Computed density of states near the Fermi level and work function for films that contain tungsten

For 13 films that contain tungsten, the density of states near the Fermi level and work function given below were calculated at the r2SCAN+SOC level using the unnamed plane-wave code. The geometries were not optimised in these runs but taken from relaxations performed with PBE.

<table>
<tr><th>crystal</th><th>crystal structure</th><th>film</th><th>DOS within 0.2 eV of the Fermi level (states/eV per atom)</th><th>work function (eV)</th></tr>
<tr><td>Ti3WCN(010)</td><td>Imm2</td><td>6.4 Å</td><td>0.5</td><td>3.6</td></tr>
<tr><td>AlWMo2N4(010)</td><td>Cm</td><td>7.7 Å</td><td>0.3</td><td>4.0</td></tr>
<tr><td>CoWP(001)</td><td>Pnma</td><td>6.7 Å</td><td>0.6</td><td>4.3</td></tr>
<tr><td>W2Si3Ge(010)</td><td>–</td><td>12 Å, Ge at the surface</td><td>0.5</td><td>4.3</td></tr>
<tr><td>TaW2N3(11-20)</td><td>P-6m2</td><td>4.4 Å</td><td>0.6</td><td>4.2</td></tr>
<tr><td>VWMoSi6(100)</td><td>Fmm2</td><td>6.8 Å</td><td>0.8</td><td>4.2</td></tr>
<tr><td>Tl2WCl6(111)</td><td>Fm-3m</td><td>11.6 Å</td><td>1.1</td><td>4.6</td></tr>
<tr><td>TiAl4W(010)</td><td>Amm2</td><td>9.6 Å</td><td>0.6</td><td>4.4</td></tr>
<tr><td>TaWMo2(010)</td><td>Cmm2</td><td>9.1 Å</td><td>0.7</td><td>4.7</td></tr>
<tr><td>TiW2(001)</td><td>C2/m</td><td>9.0 Å</td><td>0.9</td><td>3.3</td></tr>
<tr><td>WSi3C4(11-20)</td><td>P3m1</td><td>4.7 Å</td><td>0.2</td><td>4.8</td></tr>
<tr><td>W5Mo(010)</td><td>Cmmm</td><td>6.8 Å</td><td>0.8</td><td>4.9</td></tr>
<tr><td>WMoSi2Ge2(010)</td><td>Amm2</td><td>4.6 Å</td><td>0.6</td><td>4.5</td></tr>
</table>

Comparing density of states near the Fermi level with work function across the table reveals no clear trend. For the 3 crystals that contain nitrogen, the density of states near the Fermi level averages 0.5 states/eV per atom. The remaining crystals average 0.7 states/eV per atom. The highest density of states near the Fermi level in the table belongs to Tl2WCl6(111) (1.1 states/eV per atom). The lowest belongs to WSi3C4(11-20) (0.2 states/eV per atom).